# Computed formation energy, minimum optical phonon frequency, shear modulus and longitudinal speed of sound of crystals of space group C2/m

Here we have 18 crystals of space group C2/m. Their formation energy, minimum optical phonon frequency, shear modulus and longitudinal speed of sound were computed with SevenNet-0, using SevenNet 0.13.0.

```
crystal        formation energy (eV/atom)  min. optical phonon at Γ (cm⁻¹)  shear modulus (GPa)  longitudinal speed of sound (km/s)
La2ScAlO6                          −3.442                            62.98                65.75                               6.401
Sr2ZrHfO6                          −3.350                            73.40                82.25                               6.475
HfTi2TaO8                          −3.108                           −34.86                81.43                               6.691
MgTiO3                             −2.949                           111.54                49.34                               7.261
Al4SiO8                            −2.945                           165.54                97.77                               9.454
ScInO3                             −2.526                            47.40                31.26                               5.753
Li2AlGaO4                          −2.372                           197.69                69.73                               7.275
Mg5Cu2O7                           −2.068                           126.17                52.57                               7.242
Sr4IrRuO8                          −2.037                            39.51                40.14                               5.147
Sc7AlN8                            −1.841                           131.22               106.07                               8.864
ZrRuPb2O6                          −1.709                            21.23                56.65                               5.252
Zr5C2N3                            −1.418                           124.04               119.93                               7.562
Ba2SiN2Cl2                         −1.400                            51.16                10.48                               3.375
LiInO                              −1.135                          −176.10                14.02                               3.953
Bi4PIO4                            −0.865                           −43.97                28.83                               3.182
Ba2SrCaCu4Bi4                      −0.547                            23.99                14.29                               2.831
NbVSi4                             −0.425                           133.81                61.19                               7.108
Ge4Te2SeS                          −0.130                          −116.50                36.16                               4.394
```

The shear modulus and the longitudinal speed of sound move in the same direction for most of these crystals, with a higher shear modulus generally meaning a higher longitudinal speed of sound. The tendency does not hold for La2ScAlO6 and MgTiO3. The shear modulus is 65.75 GPa for La2ScAlO6 and 49.34 GPa for MgTiO3, while the longitudinal speed of sound is 6.401 km/s and 7.261 km/s respectively, so the longitudinal speed of sound of La2ScAlO6 is lower. The same thing happens with Sr2ZrHfO6 and Mg5Cu2O7. Here Sr2ZrHfO6 has the higher shear modulus, 82.25 GPa against 52.57 GPa, yet its longitudinal speed of sound is lower: 6.475 km/s for Sr2ZrHfO6 and 7.242 km/s for Mg5Cu2O7.

Negative numbers in this table are not errors. They stand for imaginary frequencies, and an imaginary frequency shows that the structure is not stable in the form given.